Data on outward shift of the neighbours and maximum shift of a host atom for point defects in crystals that contain fluorine

The table lists the outward shift of the neighbours and maximum shift of a host atom of 19 point defects in crystals that contain fluorine, calculated with PET-OMat-S in UPET.

```
crystal     crystal structure                                                                      defect  mean outward shift of neighbours (Å)  max. shift of a host atom (Å)
CdSnF6                    R-3      Sn vacancy, +1.2% biaxial strain in the (0001) plane, cell of 31 atoms                                 -0.34                          1.936
Ba3CaCl4F4               I4mm                                 Cl vacancy (13-fold site), cell of 23 atoms                                 -0.09                          0.442
CaCuF4                 I4/mcm                                                Cu vacancy, cell of 23 atoms                                  0.22                          0.688
CaF2                 fluorite                                                Ca vacancy, cell of 23 atoms                                  0.16                          0.165
KMgF3        cubic perovskite                                                 K vacancy, cell of 39 atoms                                  0.07                          0.074
CsCaF3       cubic perovskite                                                Ca vacancy, cell of 34 atoms                                  0.18                          0.284
MnZnF4                   Cmmm                         F vacancy (next to 2 Mn and 1 Zn), cell of 23 atoms                                 -0.28                          0.716
RhF3                     R-3c                                                 F vacancy, cell of 31 atoms                                 -0.07                          0.127
BaSrF4                 P4/mmm                                         Sr-on-Ba antisite, cell of 24 atoms                                 -0.09                          0.089
NaBiBr2F2                P4mm  Br-on-Na antisite, +2% biaxial strain in the (001) plane, cell of 24 atoms                                  0.18                          0.329
Cu2NF                   P-4m2                                                Cu vacancy, cell of 31 atoms                                  0.10                          0.257
CsCdF3       cubic perovskite                                                Cd vacancy, cell of 39 atoms                                  0.19                          0.194
RbF                 rock salt                                                 F vacancy, cell of 31 atoms                                  0.10                          0.104
BeF2                   P3_121                                                 F vacancy, cell of 26 atoms                                 -0.13                          0.314
NaF                 rock salt                                                Na vacancy, cell of 31 atoms                                  0.14                          0.136
MgF2                 P4_2/mnm       Mg vacancy, −1.6% biaxial strain in the (001) plane, cell of 23 atoms                                  0.15                          0.169
MgFeF4                   Cmmm                                                Fe vacancy, cell of 23 atoms                                  0.15                          0.246
LiCoF4                 P2_1/c                                                Co vacancy, cell of 35 atoms                                  0.21                          0.340
GaF3                     R-3c                                                Ga vacancy, cell of 31 atoms                                 -0.02                          0.570
```

Across these crystals, the maximum shift of a host atom does not follow the outward shift of the neighbours in any evident way. At the extremes of maximum shift of a host atom lie the Sn vacancy in CdSnF6, with 1.936 Å, and the K vacancy in KMgF3, with 0.074 Å.